# Point defects in crystals that contain carbon: density of states near the Fermi level, change in volume per atom and distance to the site's neighbours

What follows is a table of density of states near the Fermi level, change in volume per atom and distance to the site's neighbours for 9 point defects in crystals that contain carbon, all of it calculated with r2SCAN in GPAW.

```
crystal     crystal structure                      defect  DOS within 0.4 eV of the Fermi level (states/eV per atom)  change in volume (%)  mean distance to neighbours (Å)
NbSi3C4                  P3m1  Ga-doped, cell of 32 atoms                                                      0.132                   1.4                            2.032
Si2GeC                     Cm                       25% N                                                      0.142                   4.9                            2.118
Ta3Nb3B4C2              P-3m1  Cl-doped, cell of 36 atoms                                                      0.264                   3.4                            2.582
Ti2CN                    Cmmm                    12.5% Sn                                                      0.303                   4.0                            2.187
Ti4CN3                   Cmmm                     16.7% F                                                      0.331                   2.6                            2.295
TaNbC2                  P-3m1                      25% Sb                                                      0.344                   3.1                            2.240
Ti2GeC               P6_3/mmc                      25% Al                                                      0.384                   1.1                            2.977
TaVC2                  P4/mmm                       25% W                                                      0.469                   1.3                            2.193
NbWC                   P4/nmm  Ta-doped, cell of 24 atoms                                                      0.476                  -0.1                            2.231
```

The highest density of states near the Fermi level in the table belongs to Ta-doped NbWC, at 0.476 states/eV per atom, and the lowest to Ga-doped NbSi3C4, at 0.132 states/eV per atom. I see a general tendency for the density of states near the Fermi level to be lower when the change in volume per atom is larger. It is a tendency, not a law. The tendency does not hold for Ti2CN with 12.5% Sn compared with Ga-doped NbSi3C4. Although the change in volume per atom of Ti2CN with 12.5% Sn is larger (4.0 % against 1.4 %), its density of states near the Fermi level, 0.303 states/eV per atom, is higher than the 0.132 states/eV per atom of Ga-doped NbSi3C4.